## The band gap, formation energy and effective hole mass of crystals of three elements

This table gathers band gap, formation energy and effective hole mass for 12 crystals of three elements. All of them came from LDA calculations run in SIESTA.

```
crystal	band gap (eV)	formation energy (eV/atom)	hole mass (mₑ)
Na3AsS3 (R3c)	1.967	-0.99	1.316
Sb2CO5 (Imm2)	0.965	-1.39	1.303
Li2MgO2 (P-3m1)	5.280	-2.52	1.228
ZrBrN (Pmmn)	1.641	-2.19	0.630
AlGaS3 (R32)	1.244	-1.09	0.574
Sr3SeS2 (P-3m1)	2.108	-2.40	0.470
LiZnN (P-43m)	1.125	-0.60	0.430
ScInN2 (P-3m1)	0.584	-1.39	0.409
Al5As3P2 (R3m)	1.273	-0.53	0.283
Al6SbAs5 (P3m1)	0.553	-0.42	0.278
ZrSi3C4 (P3m1)	0.475	-0.09	0.198
Al3Ga4As7 (P1)	1.153	-0.40	0.149
```

Broadly, the crystals with the higher formation energies were those with the smaller effective hole masses. A counterexample came from Na3AsS3 and Sr3SeS2: with -0.99 eV/atom the formation energy of Na3AsS3 was higher than the -2.40 eV/atom of Sr3SeS2, but its effective hole mass of 1.316 mₑ was larger than 0.470 mₑ.

No crystal in the table exceeded the effective hole mass of Na3AsS3, which came to 1.316 mₑ, and none fell below the 0.149 mₑ of Al3Ga4As7. For the 4 crystals that contain aluminium, the average effective hole mass was 0.321 mₑ. The remaining crystals averaged 0.748 mₑ.